**Computed values of mean nearest-neighbour distance, minimum optical phonon frequency and maximum zone-centre phonon frequency without LO shift across crystals of space group I4/mmm**

The following table contains 6 crystals of space group I4/mmm. For each, the mean nearest-neighbour distance, minimum optical phonon frequency and maximum zone-centre phonon frequency without LO shift were computed with r2SCAN in GPAW 26.7.0.

```
crystal,mean nearest-neighbour distance (Å),min. optical phonon at Γ (cm⁻¹),"max. phonon at Γ, no LO shift (cm⁻¹)"
LaC2,1.7399,284,1691.37
ZnCu2,2.5064,188,198.42
ZrCo2Si2,2.3625,171,515.85
YRh2Si2,2.5366,135,441.00
Hf2Cd,3.0569,85,149.73
BaCu2S2,2.5765,73,294.34
```

Of the crystals in the table, Hf2Cd has the largest mean nearest-neighbour distance at 3.0569 Å, and LaC2 the smallest at 1.7399 Å. Crystals with a larger mean nearest-neighbour distance tend to have a lower minimum optical phonon frequency, although the relation is not strict. One departure from the trend concerns ZnCu2 and ZrCo2Si2. With a mean nearest-neighbour distance of 2.5064 Å, ZnCu2 lies above ZrCo2Si2 at 2.3625 Å, but its minimum optical phonon frequency, 188 cm⁻¹, is higher than that of ZrCo2Si2, 171 cm⁻¹.